**Computed surface energy and minimum direct gap of films with (001) faces that contain sulfur**

The surface energy and minimum direct gap in the following table are calculated values. They were obtained with PBEsol in the unnamed code for 11 films with (001) faces that contain sulfur.

| crystal | crystal structure | film | surface energy (J/m²) | minimum direct gap (eV) |
|---|---|---|---|---|
| RuS2(001) | Pa-3 | 11.2 Å | 1.4 | 0.9 |
| ZrS2(001) | P2_1/c | 15.6 Å | 0.9 | 1.0 |
| Ba2SrS3(001) | Immm | 13.2 Å | 0.7 | 2.0 |
| Bi2SO2(001) | Pnnm | 7.6 Å | 0.6 | 1.8 |
| CaS(001) | rock salt | 8.5 Å | 0.5 | 2.4 |
| CaSO4(001) | Cmcm | 10.5 Å | 0.4 | 6.2 |
| BaTiS4(001) | C2/c | 8.3 Å | 0.3 | 1.2 |
| PbS(001) | rock salt | 14.8 Å | 0.3 | 0.7 |
| TaInSe2S2(001) | P2_1/c | 12.7 Å | 0.2 | 0.5 |
| KNa2SbS4(001) | I-42m | 7.8 Å | 0.2 | 2.4 |
| WPbS4(001) | I4_1/a | 11.6 Å | 0.1 | 0.9 |

The surface energy ranges from 0.1 J/m² for WPbS4(001) to 1.4 J/m² for RuS2(001). No clear connection between the surface energy and the minimum direct gap can be seen in this table.